Calculated Poisson's ratio, Debye temperature, longitudinal speed of sound and maximum zone-centre phonon frequency without LO shift of crystals that contain germanium

Calculated Poisson's ratio, Debye temperature, longitudinal speed of sound and maximum zone-centre phonon frequency without LO shift are given below for 6 crystals that contain germanium. All values were obtained with SevenNet-0 using SevenNet.

| crystal | structure | Poisson's ratio | elastic Debye temperature (K) | longitudinal speed of sound (km/s) | max. phonon at Γ, no LO shift (cm⁻¹) |
|---|---|---|---|---|---|
| Hf2SiGeO8 | P2/m | 0.284 | 585.6 | 7.1 | 850.68 |
| SrGe2O5 | P-1 | 0.326 | 416.5 | 5.7 | 785.00 |
| Si3Ge5Sn2 | Imm2 | 0.360 | 218.6 | 4.1 | 337.00 |
| TiWSi2Ge2 | F222 | 0.349 | 359.1 | 5.5 | 299.29 |
| Ti2MoGe2 | P4/mbm | 0.364 | 336.3 | 5.5 | 268.59 |
| CoAg2GeSe4 | Pmn2_1 | 0.372 | 163.1 | 3.1 | 218.66 |

As a rule, though not always, a higher Poisson's ratio comes with a lower maximum zone-centre phonon frequency without LO shift. Si3Ge5Sn2 does not follow this pattern: its Poisson's ratio is higher than that of TiWSi2Ge2 (0.360 against 0.349), yet its maximum zone-centre phonon frequency without LO shift is higher (337.00 cm⁻¹ against 299.29 cm⁻¹). The maximum zone-centre phonon frequency without LO shift is highest for Hf2SiGeO8, at 850.68 cm⁻¹, and lowest for CoAg2GeSe4, at 218.66 cm⁻¹.